The table lists the volume per atom and density of 7 crystals of two elements, calculated with r2SCAN+D4 in VASP. The column for mean atomic mass follows from the formula of each crystal and does not depend on the calculations.

```
crystal             mean atomic mass (u)  volume per atom (Å³)  density (g/cm³)
MgF2 (CdI2 type)                      21                11.594             2.97
CuCl (zinc blende)                    49                18.966             4.33
BaAl4 (I4/mmm)                        49                23.328             3.49
InSe (NiAs type)                      97                25.054             6.42
InSe (P6_3/mmc)                       97                29.921             5.38
InSb (wurtzite)                      118                34.831             5.64
KBr (zinc blende)                     60                49.495             2.00
```

As a tendency, the mean atomic mass increases with the density, so crystals with a higher density mostly show a higher mean atomic mass. The tendency does not hold for CuCl and KBr. Although the density of CuCl is higher (4.33 g/cm³ against 2.00 g/cm³), its mean atomic mass is lower (49 u against 60 u). Compared with CuCl, the crystal KBr has heavier atoms but still the lower density. Its larger volume per atom, 49.495 Å³ against 18.966 Å³, accounts for this.